What you see in the table are the minimum direct gaps of 12 crystals that contain oxygen, calculated with r2SCANh using the unnamed code. The geometry of each crystal comes from an earlier relaxation with PBEsol. The column with the mean atomic mass needs no calculation at all. You can read it off the formula.

```
crystal,minimum direct gap (eV),mean atomic mass (u)
BaCaHf2O6 (I-42m),5.6,63.04
ZrSiGe2O6 (Pmm2),3.3,36.06
BaCaSn2O6 (I-42m),3.2,51.08
HfCdO3 (R3c),4.0,67.78
La3YO6 (P3m1),5.2,60.16
ScBiO3 (R-3c),3.0,60.39
GeO2 (P4_2/mnm),3.3,34.88
LaIn2BiO6 (R32),3.0,67.35
Sr4TaRhO8 (C2/m),2.4,54.45
SnO2 (P4_2/mnm),2.5,50.24
GeO2 (P3_221),5.1,34.88
SnO2 (I-42d),3.7,50.24
```

The minimum direct gap spans from 2.4 eV for Sr4TaRhO8 up to 5.6 eV for BaCaHf2O6. Sorting by mean atomic mass tells you little about the minimum direct gap. The two don't follow each other in any obvious way in this set. La3YO6 and ScBiO3 have nearly the same mean atomic mass, 60.16 u and 60.39 u, but their minimum direct gap differs clearly: 5.2 eV against 3.0 eV.